**Calculated band gap and effective electron mass of crystals that contain oxygen**

The table holds calculated band gap and effective electron mass of 11 crystals that contain oxygen. Method: WC. Program: GPAW. The structures used here come from a relaxation with r2SCAN. That step came first.

| crystal | structure | band gap (eV) | electron mass (mₑ) |
|---|---|---|---|
| SiGeN2O | Cc | 3.920 | 0.4 |
| CsMo2BiO8 | P-3m1 | 3.467 | 1.5 |
| Ti2N2O | Cmc2_1 | 2.090 | 0.9 |
| SiGe3N4O2 | P1 | 3.352 | 0.4 |
| BaLiTiNbO6 | F-43m | 1.651 | 0.5 |
| LaYTaNbO8 | P2 | 3.516 | 2.3 |
| ZnPb2O3 | C2/m | 1.819 | 0.7 |
| CsRb3Na2O6 | Pmm2 | 0.925 | 1.7 |
| KTaO3 | cubic perovskite | 2.088 | 0.4 |
| KBaTiNbO6 | F-43m | 1.601 | 0.5 |
| Na3NbO8 | I-42m | 2.733 | 2.3 |

No clear link between the effective electron mass and the band gap appears here. The crystals that contain nitrogen number 3. Their effective electron mass is 0.6 mₑ on average, against 1.2 mₑ for the others.